For 9 crystals that contain sulfur, the mean nearest-neighbour distance and density were calculated in UPET 0.3.1 with PET-OMAD-S. The results are tabulated here.

| crystal | structure | mean nearest-neighbour distance (Å) | density (g/cm³) |
|---|---|---|---|
| Pb4Se3S | P4/mmm | 2.9988 | 8.20 |
| ZnPb2SeS2 | P3m1 | 2.7658 | 7.53 |
| Hg4SeS3 | P-43m | 2.5607 | 7.75 |
| SrLuCuS3 | Cmcm | 2.4793 | 5.73 |
| AlBiS3 | R3c | 2.4607 | 5.26 |
| GaBiS3 | R3c | 2.4474 | 5.70 |
| ZnHg2SeS2 | P1 | 2.4136 | 7.00 |
| LiGaS2 | Pna2_1 | 2.3034 | 2.96 |
| WSiS5 | I4mm | 2.1789 | 3.07 |

Of all entries, Pb4Se3S shows the highest density (8.20 g/cm³) and LiGaS2 the lowest density (2.96 g/cm³). Where the density is higher, the mean nearest-neighbour distance is usually larger too. Compare ZnHg2SeS2 and AlBiS3: density 7.00 g/cm³ against 5.26 g/cm³, mean nearest-neighbour distance 2.4136 Å against 2.4607 Å. Despite the higher density, ZnHg2SeS2 has the smaller mean nearest-neighbour distance. Averaged over the 4 crystals that contain selenium, the density is 7.62 g/cm³. Averaged over the others, it is 4.54 g/cm³.